### Crystals that contain oxygen compared by minimum direct gap, density, formation energy and mean nearest-neighbour distance

Using PBEsol+D3 in SIESTA, we computed the minimum direct gap, density, formation energy and mean nearest-neighbour distance of 9 crystals that contain oxygen. The table summarizes what came out.

```
crystal            minimum direct gap (eV)  density (g/cm³)  formation energy (eV/atom)  mean nearest-neighbour distance (Å)
In2O3 (R-3c)                         1.070              7.2                      -1.681                                 2.14
Si2N2O (Cmc2_1)                      5.306              2.9                      -1.829                                 1.68
LiInO2 (R-3m)                        2.479              5.9                      -1.922                                 2.21
SnO2 (rutile)                        0.400              6.7                      -1.675                                 2.08
SiO2 (I4_1/amd)                      6.702              3.9                      -2.851                                 1.76
MgZnO2 (Cm)                          1.895              4.3                      -2.157                                 1.97
Mg5ZnO6 (Cmmm)                       3.892              4.2                      -2.806                                 2.10
BaSrO4 (I422)                        2.518              5.4                      -2.029                                 1.90
Sr2Sb2S3O2 (C2/m)                    1.060              4.8                      -1.808                                 2.34
```

The highest formation energy in the table belongs to SnO2, and the lowest formation energy belongs to SiO2. In most rows, a higher formation energy is paired with a smaller minimum direct gap. Treat this as a tendency, not a rule.

When Si2N2O and MgZnO2 are compared, the tendency is reversed: Si2N2O has the higher formation energy, -1.829 eV/atom against -2.157 eV/atom, yet its minimum direct gap is larger, 5.306 eV against 1.895 eV. With almost equal formation energy, -2.851 eV/atom for SiO2 and -2.806 eV/atom for Mg5ZnO6, the two crystals still differ clearly in minimum direct gap, at 6.702 eV and 3.892 eV.